Calculated values of Young's modulus and bulk modulus for 8 crystals of space group R3m follow. Method: PET-OMat-S. Program: UPET 0.3.1.

\begin{tabular}{lrr}
\hline
crystal & Young's modulus (GPa) & bulk modulus (GPa) \\
\hline
GdYPt2Bi2 & 106.06 & 83.82 \\
ZnCdO2 & 77.45 & 102.43 \\
InBAsN & 130.41 & 109.54 \\
ZrHfN2 & 195.77 & 179.58 \\
TiNi9Mo2 & 213.06 & 208.51 \\
Zr2W2C3 & 268.99 & 241.80 \\
AlB4PN4 & 405.63 & 246.17 \\
Ti4AlCN4 & 367.07 & 255.60 \\
\hline
\end{tabular}

A higher bulk modulus mostly goes with a higher Young's modulus in this table. Compare ZnCdO2 and GdYPt2Bi2: bulk modulus 102.43 GPa against 83.82 GPa, Young's modulus 77.45 GPa against 106.06 GPa. Despite the higher bulk modulus, ZnCdO2 has the lower Young's modulus. Zr2W2C3 (241.80 GPa) and AlB4PN4 (246.17 GPa) match in bulk modulus. Their Young's modulus differs: 268.99 GPa for Zr2W2C3, 405.63 GPa for AlB4PN4. The highest bulk modulus belongs to Ti4AlCN4, at 255.60 GPa. The lowest bulk modulus belongs to GdYPt2Bi2, at 83.82 GPa.